## Films that contain sulfur: electron affinity, ionisation energy and minimum direct gap

Below are 6 films that contain sulfur with their electron affinity, ionisation energy and minimum direct gap, all computed with HSE06@PBE using GPAW 26.7.0. All crystal structures had been relaxed with PBEsol before these calculations.

| crystal | crystal structure | film | electron affinity (eV) | ionisation energy (eV) | minimum direct gap (eV) |
|---|---|---|---|---|---|
| GeS2(110) | I-42d | 11.8 Å | 4.237 | 7.396 | 3.169 |
| Hf3Sn3Se2S10(110) | – | 8 Å, Se at the surface | 4.973 | 6.613 | 1.643 |
| Li2In2S3O(11-20) | – | 8 Å, O at the surface | 3.081 | 6.498 | 3.417 |
| TaAgS3(001) | Pnma | 12.3 Å | 4.856 | 6.282 | 1.425 |
| NaLiS2(010) | C2/m | 11.4 Å | 3.231 | 5.437 | 2.488 |
| BaZrS3(11-20) | P3m1 | 8.9 Å | 2.256 | 4.948 | 2.783 |

Of all entries, Hf3Sn3Se2S10(110) reaches the largest electron affinity, 4.973 eV, while BaZrS3(11-20) has the smallest electron affinity, 2.256 eV. Sorting by electron affinity roughly reverses the order by minimum direct gap, with smaller minimum direct gaps mostly among crystals of larger electron affinity. An exception: GeS2(110) has a larger electron affinity than NaLiS2(010) (4.237 eV against 3.231 eV), yet its minimum direct gap is larger (3.169 eV against 2.488 eV).